Table of lattice parameter c, band gap and volume per atom for crystals of space group P4_2/mnm that contain oxygen

Using SIESTA and RPBE, we calculated the lattice parameter c, band gap and volume per atom of 6 crystals of space group P4_2/mnm that contain oxygen, and the table that follows lists them for each crystal.

\begin{tabular}{lrrr}
\hline
crystal & c (Å) & band gap (eV) & volume per atom (Å³) \\
\hline
VO2 & 2.865 & 0.00 & 10.189 \\
NbO2 & 2.934 & 0.00 & 12.186 \\
TiO2 & 2.986 & 1.79 & 10.886 \\
HfO2 & 3.255 & 3.90 & 13.015 \\
ZrO2 & 3.288 & 3.42 & 13.309 \\
ZnO & 3.325 & 1.08 & 13.439 \\
\hline
\end{tabular}

Of all the crystals here, ZnO has the largest volume per atom (13.439 Å³), while VO2 has the smallest (10.189 Å³). On the whole, the lattice parameter c rises along with the volume per atom: where the volume per atom is larger, the lattice parameter c is usually larger too. Not every pair follows the trend. Compare NbO2 and TiO2: the volume per atom is 12.186 Å³ for NbO2 and 10.886 Å³ for TiO2, while the lattice parameter c is 2.934 Å and 2.986 Å, so here the lattice parameter c is smaller for the crystal whose volume per atom is larger. The series TiO2 10.886 Å³, ZrO2 13.309 Å³, HfO2 13.015 Å³ shows that moving one element down its group does not shift the volume per atom consistently in one direction.